Computed volume per atom and lattice parameter c for crystals of space group P4_322

Calculations with PBE+U in VASP provided the volume per atom and lattice parameter c of 16 crystals of space group P4_322, which are listed in the table below.

| crystal | volume per atom (Å³) | c (Å) |
|---|---|---|
| LiNbFeO4 | 11.8 | 8.338 |
| NaTaFeO4 | 12.7 | 8.475 |
| TaFeAgO4 | 13.2 | 8.499 |
| Li2MnF4 | 11.4 | 8.553 |
| LiNbNiO4 | 11.2 | 8.593 |
| NaNbCoO4 | 12.6 | 8.639 |
| LiMnSbO4 | 12.2 | 8.723 |
| NaMnSbO4 | 13.2 | 8.740 |
| ZrMnZnO4 | 12.7 | 8.850 |
| ZnCoSbO4 | 12.6 | 8.869 |
| NaVSbO4 | 13.3 | 9.023 |
| TaFeCuO4 | 12.4 | 9.115 |
| NbFeCuO4 | 13.2 | 9.213 |
| NbTlFeO4 | 15.0 | 9.237 |
| VHgSbO4 | 16.8 | 9.369 |
| MnHgSbO4 | 14.5 | 9.427 |

The lattice parameter c and the volume per atom tend to rise together: where the lattice parameter c is larger, the volume per atom is mostly larger too. One counterexample is TaFeCuO4, whose lattice parameter c of 9.115 Å is larger than that of TaFeAgO4 (8.499 Å). Its volume per atom of 12.4 Å³ is nevertheless smaller than the 13.2 Å³ found for TaFeAgO4. The 4 crystals that contain lithium have a mean lattice parameter c of 8.552 Å, while the others average 8.955 Å.

Calculations of this kind do not show whether all of these crystals can be made, and some of them exist only on paper.